Films that contain phosphorus: mean nearest-neighbour distance and surface energy

Calculated mean nearest-neighbour distance and surface energy are given for 19 films that contain phosphorus, using PET-OMat-S+D3(BJ) as implemented in UPET.

```json
[
  {"crystal": "AlBPN(11-20)", "crystal structure": "P3m1", "film": "4.7 Å", "mean nearest-neighbour distance (Å)": 1.687, "surface energy (J/m²)": 1.73},
  {"crystal": "Al2PN(11-20)", "crystal structure": "R3m", "film": "6.9 Å", "mean nearest-neighbour distance (Å)": 1.971, "surface energy (J/m²)": 0.82},
  {"crystal": "AlB2AsP2(010)", "crystal structure": "Imm2", "film": "5.2 Å", "mean nearest-neighbour distance (Å)": 2.059, "surface energy (J/m²)": 1.38},
  {"crystal": "GaP(11-20)", "crystal structure": "wurtzite", "film": "9.6 Å", "mean nearest-neighbour distance (Å)": 2.342, "surface energy (J/m²)": 0.94},
  {"crystal": "AlGa3As2P2(010)", "crystal structure": "Cm", "film": "3.9 Å", "mean nearest-neighbour distance (Å)": 2.344, "surface energy (J/m²)": 0.79},
  {"crystal": "Al2GaAsP2(11-20)", "crystal structure": "P3m1", "film": "7.9 Å", "mean nearest-neighbour distance (Å)": 2.354, "surface energy (J/m²)": 1.02},
  {"crystal": "Hf4P4C(100)", "crystal structure": "I4/mmm", "film": "4.5 Å", "mean nearest-neighbour distance (Å)": 2.358, "surface energy (J/m²)": 0.97},
  {"crystal": "Ga2AsP(11-20)", "crystal structure": "R3m", "film": "8.0 Å", "mean nearest-neighbour distance (Å)": 2.373, "surface energy (J/m²)": 0.88},
  {"crystal": "Al2InP3(100)", "crystal structure": "I-4m2", "film": "5.9 Å", "mean nearest-neighbour distance (Å)": 2.388, "surface energy (J/m²)": 1.07},
  {"crystal": "Hg2P3Cl(001)", "crystal structure": "C2/c", "film": "7.5 Å", "mean nearest-neighbour distance (Å)": 2.389, "surface energy (J/m²)": 0.82},
  {"crystal": "LuNiP(110)", "crystal structure": "half-Heusler", "film": "6.1 Å", "mean nearest-neighbour distance (Å)": 2.403, "surface energy (J/m²)": 1.85},
  {"crystal": "TaP2(100)", "crystal structure": "C2/m", "film": "15.4 Å", "mean nearest-neighbour distance (Å)": 2.414, "surface energy (J/m²)": 2.74},
  {"crystal": "Ga6As5P(010)", "crystal structure": "Cm", "film": "11.9 Å", "mean nearest-neighbour distance (Å)": 2.414, "surface energy (J/m²)": 0.81},
  {"crystal": "GaIn2P3(100)", "crystal structure": "I-4m2", "film": "4.0 Å", "mean nearest-neighbour distance (Å)": 2.421, "surface energy (J/m²)": 0.72},
  {"crystal": "GaInAsP(11-20)", "crystal structure": "R3m", "film": "8.3 Å", "mean nearest-neighbour distance (Å)": 2.423, "surface energy (J/m²)": 0.79},
  {"crystal": "NbP(100)", "crystal structure": "I4_1md", "film": "10.0 Å", "mean nearest-neighbour distance (Å)": 2.480, "surface energy (J/m²)": 3.34},
  {"crystal": "LiMgP(10-10)", "crystal structure": "P-62m", "film": "22.7 Å", "mean nearest-neighbour distance (Å)": 2.501, "surface energy (J/m²)": 1.35},
  {"crystal": "Nb2AsP(010)", "crystal structure": "Pc", "film": "14.5 Å", "mean nearest-neighbour distance (Å)": 2.522, "surface energy (J/m²)": 2.54},
  {"crystal": "La2ZnP2Te(11-20)", "crystal structure": "P-6m2", "film": "9.2 Å", "mean nearest-neighbour distance (Å)": 2.564, "surface energy (J/m²)": 0.73}
]
```

No clear relation between mean nearest-neighbour distance and surface energy is apparent in this table.